Using AM05 as implemented in SIESTA 5.4.2, we computed the density, volume per atom and effective hole mass of 9 crystals that contain phosphorus, and the table shows them side by side.

```
crystal,structure,density (g/cm³),volume per atom (Å³),hole mass (mₑ)
Li6AsP,P-6m2,1.98,15.50,0.53
AlBP2,P-4m2,2.60,15.94,0.35
GaAlP2,P-4m2,3.19,20.62,0.27
Al2GaInP4,R3m,3.44,21.86,0.30
AlInP2,P-4m2,3.65,23.18,0.26
GaP,wurtzite,4.08,20.50,0.25
AlGa4As2P3,R3m,4.21,21.66,0.16
Ga5AsP4,R3m,4.31,21.09,0.19
Ga3As2P,P3m1,4.85,22.24,0.11
```

A larger effective hole mass generally goes with a lower density here, although individual crystals may not follow it. One pair that goes against it is Al2GaInP4 and GaAlP2. Although Al2GaInP4 has the larger effective hole mass, 0.30 mₑ compared with 0.27 mₑ, its density of 3.44 g/cm³ is higher than the 3.19 g/cm³ of GaAlP2. The 6 crystals that contain gallium have a mean density of 4.01 g/cm³, against 2.74 g/cm³ for the rest.